Crystals that contain silicon: formation energy and mean nearest-neighbour distance

The table lists the formation energy and mean nearest-neighbour distance of 9 crystals that contain silicon. All values were calculated with PBEsol in VASP.

```
crystal      structure  formation energy (eV/atom)  mean nearest-neighbour distance (Å)
SiGeSn2Se8         P-1                     -0.1544                               2.5210
NiPdPtSi6         Imm2                     -0.4022                               2.3770
Si5SnC6           P3m1                     -0.0053                               1.8983
SiGe2SnO8           P1                     -1.8937                               1.7162
ZnCu2SiO4        P-3m1                     -1.0742                               1.8507
Al2Ni7Si2        P-6m2                     -0.5272                               2.3159
Hf5AlSiC3          R3m                     -0.8708                               2.3741
MgZnSi2GeO8         Cm                     -2.3215                               1.7173
SiSn7            P-43m                      0.0542                               2.7094
```

The formation energy of SiSn7 is the highest in this set, at 0.0542 eV/atom. At the other end, MgZnSi2GeO8 has a formation energy of -2.3215 eV/atom. Crystals with a higher formation energy tend to have a larger mean nearest-neighbour distance. The trend is not strict.

Compare Si5SnC6 with NiPdPtSi6. The formation energy is -0.0053 eV/atom for Si5SnC6 and -0.4022 eV/atom for NiPdPtSi6. The mean nearest-neighbour distance, however, is 1.8983 Å for Si5SnC6 and 2.3770 Å for NiPdPtSi6, so that of Si5SnC6 is smaller. The mean formation energy is -1.7631 eV/atom for the 3 crystals that contain oxygen. It is -0.3176 eV/atom for all other crystals listed.